What follows is a table of 16 crystals that contain zirconium. The density, formation energy, effective hole mass and mean nearest-neighbour distance given for each were calculated in the unnamed plane-wave code with PBE.

```
crystal,density (g/cm³),formation energy (eV/atom),hole mass (mₑ),mean nearest-neighbour distance (Å)
ZrSi6C7 (R3m),3.614,-0.16,0.925,1.92
ZrTi3O8 (P2/m),4.467,-3.08,2.407,1.99
ZrGe3Sn2O9 (P-3m1),5.369,-1.41,1.814,2.09
Zr2Sn3O10 (Cmmm),6.031,-2.30,1.819,2.10
ZrHfSn2O8 (Pmmm),6.868,-2.51,1.784,2.10
Zr2TiO6 (P-3m1),5.686,-3.13,0.722,2.13
NaLaZr2O6 (Cm),5.099,-3.14,1.512,2.14
ZrTiO4 (P4/mmm),5.451,-3.01,0.606,2.14
Zr4TeS3O4 (R3),5.454,-2.35,0.842,2.28
ZrHfTi2S8 (P2),4.098,-1.31,0.251,2.39
Mg2ZrHfS6 (R3),3.997,-1.48,0.567,2.53
Mg2ZrSnS6 (R3),3.462,-1.10,1.141,2.54
Zr4SeS7 (R3m),3.797,-1.53,0.504,2.58
Zr3HfSe8 (P-4m2),6.203,-1.07,0.270,2.69
CaZr2SnS6 (P4/mmm),3.580,-1.14,0.689,2.69
Zr4NiPd3Sn4 (P-43m),7.956,-0.76,0.544,2.71
```

The effective hole mass spans a range from 0.251 mₑ for ZrHfTi2S8 up to 2.407 mₑ for ZrTi3O8. On the whole, the mean nearest-neighbour distance is smaller where the effective hole mass is larger. This is a tendency, not a strict law. Exceptions exist, and Mg2ZrSnS6 and ZrTiO4 provide one. Although Mg2ZrSnS6 has the larger effective hole mass of the two, 1.141 mₑ against 0.606 mₑ, its mean nearest-neighbour distance of 2.54 Å is larger than that of ZrTiO4, 2.14 Å. If we separate the 8 crystals that contain oxygen from the rest, the mean effective hole mass is 1.438 mₑ in the first group and 0.611 mₑ in the second.

These calculations do not tell us whether every crystal listed can be made. Some of them have so far existed only on paper.